The table lists the minimum direct gap, density and volume per atom of 10 crystals of space group P4/mmm that contain oxygen. All values were calculated with PBEsol in Quantum ESPRESSO 7.5.

```
crystal     minimum direct gap (eV)  density (g/cm³)  volume per atom (Å³)
Sr2SO                          2.10             4.16                 22.30
RbLaGe2O6                      0.57             6.82                 11.34
SrCaO2                         3.24             4.33                 15.29
Ca2ScBiO6                      0.21             5.23                 13.66
Ba2SrTi3O9                     1.99             5.84                 12.33
Ba2SO                          1.54             4.93                 27.17
NaLaHf2O6                      3.79             7.54                 13.53
SrZrSnPbO6                     2.28             7.23                 13.80
Sr2NbGaO6                      1.51             5.82                 12.38
Y8Te3SO8                       1.55             5.77                 18.06
```

NaLaHf2O6 has the highest density in the table, 7.54 g/cm³. Sr2SO has the lowest density, 4.16 g/cm³. There is a negative tendency. Where the volume per atom is larger, the density is mostly lower. Compare SrZrSnPbO6 and Sr2NbGaO6. The volume per atom of SrZrSnPbO6 is larger: 13.80 Å³ against 12.38 Å³. But its density is higher: 7.23 g/cm³ against 5.82 g/cm³. Larger volume per atom lowers density. Heavier atoms raise it. In SrZrSnPbO6 the second effect wins: its mean atomic mass is 60.1 u, while that of Sr2NbGaO6 is 43.4 u. So SrZrSnPbO6 is denser. NaLaHf2O6 and RbLaGe2O6 form a further exception. With 13.53 Å³, NaLaHf2O6 has a larger volume per atom than RbLaGe2O6 with 11.34 Å³. But the density of NaLaHf2O6 is higher: 7.54 g/cm³ for NaLaHf2O6, 6.82 g/cm³ for RbLaGe2O6. For NaLaHf2O6 the volume per atom is larger than for RbLaGe2O6. The density of NaLaHf2O6 is nonetheless higher. This follows from the mean atomic masses, 61.5 u for NaLaHf2O6 and 46.6 u for RbLaGe2O6. Split the table. The 3 crystals that contain sulfur average 4.95 g/cm³ in density. The others average 6.12 g/cm³.